Calculations with PBE0@PBE, performed in GPAW, provide the band gap and electron affinity of 8 films that contain magnesium, which are shown in the table. Before these calculations, the structures had been relaxed with PBEsol.

```
crystal          crystal structure   film  band gap (eV)  electron affinity (eV)
MgWO4(110)                I4_1/amd  9.5 Å           6.36                   2.479
MgSiN2(010)                 Pna2_1  9.7 Å           4.96                   1.853
MgZnTe2(11-20)                 R3m  4.4 Å           4.13                   2.430
MgZn2Te2Se(100)               Imm2  8.5 Å           3.57                   2.805
MgZn2CdTe4(010)                 Cm  8.8 Å           3.34                   2.895
Sr2MgH6(10-10)               P-3m1  4.7 Å           2.64                   0.821
KMgSb(10-10)                P6_3mc  4.2 Å           2.15                   2.110
CaMg2Bi2(0001)               P-3m1  7.6 Å           1.91                   2.632
```

In this set, MgZn2CdTe4(010) stands at the top in electron affinity, with 2.895 eV, and Sr2MgH6(10-10) at the bottom, with 0.821 eV. The electron affinity does not follow the band gap in any evident way here. The mean electron affinity is 2.710 eV among the 3 crystals that contain tellurium and 1.979 eV among those that do not.